We calculated the volume per atom and lattice parameter b of 8 crystals of space group Cmmm that contain platinum with LDA, using VASP, and collect the results here. The column with the mean atomic mass needs no calculation, since it follows from the formula.

```
crystal,volume per atom (Å³),mean atomic mass (u),b (Å)
Ag3Pt,15.6,129.67,7.821
YNiPt4,16.4,154.65,8.596
YNi2Pt3,15.5,131.92,9.022
CoPt3O6,10.7,74.02,9.797
MnFeNiPt,11.6,91.14,10.064
Ni2Pt,11.8,104.16,10.915
Mn2FePt3,13.1,125.16,11.305
Al4Ni3Pt,12.1,59.89,11.543
```

The mean atomic mass and the volume per atom tend to move in the same direction here, so crystals with a higher mean atomic mass generally have a larger volume per atom. One exception is MnFeNiPt, with a mean atomic mass of 91.14 u and a volume per atom of 11.6 Å³, compared with Al4Ni3Pt, with a mean atomic mass of 59.89 u and a volume per atom of 12.1 Å³. Its mean atomic mass is higher, but its volume per atom is smaller. In this table, YNiPt4 has the largest volume per atom, at 16.4 Å³, and CoPt3O6 the smallest, at 10.7 Å³.